**Computed values of densities of states near the Fermi level for crystals that contain gallium**

This table holds calculated densities of states near the Fermi level for 11 crystals that contain gallium. I ran the calculations in Quantum ESPRESSO at the PBE level. The crystal structures come from an earlier relaxation with PBEsol. I did not calculate the mean atomic mass. It follows directly from the formula of each crystal.

| crystal | mean atomic mass (u) | DOS within 0.2 eV of the Fermi level (states/eV per atom) |
|---|---|---|
| Al2Ga2Sb3P (R3m) | 74 | 0.041 |
| SrGa4 (I4/mmm) | 73 | 0.212 |
| GaInAsN (Pm) | 68 | 0.104 |
| Al2GaCo2 (P3m1) | 48 | 0.794 |
| Ga3InAs2N2 (Pm) | 63 | 0.112 |
| Al2GaCu2 (P3m1) | 50 | 0.314 |
| Al2GaNi2 (P3m1) | 48 | 0.267 |
| Zn3GaNi3Bi (Amm2) | 81 | 0.476 |
| GaNi2Sb (Pmn2_1) | 77 | 0.315 |
| TaGaP (P-62m) | 94 | 0.461 |
| Al2Ga2Sb3N (P-4m2) | 72 | 0.210 |

There is no clear tendency linking the mean atomic mass with the density of states near the Fermi level among these crystals. Separating out the 3 crystals that contain nitrogen gives a mean density of states near the Fermi level of 0.142 states/eV per atom for them and 0.360 states/eV per atom for the rest. The density of states near the Fermi level ranges from 0.041 states/eV per atom for Al2Ga2Sb3P to 0.794 states/eV per atom for Al2GaCo2.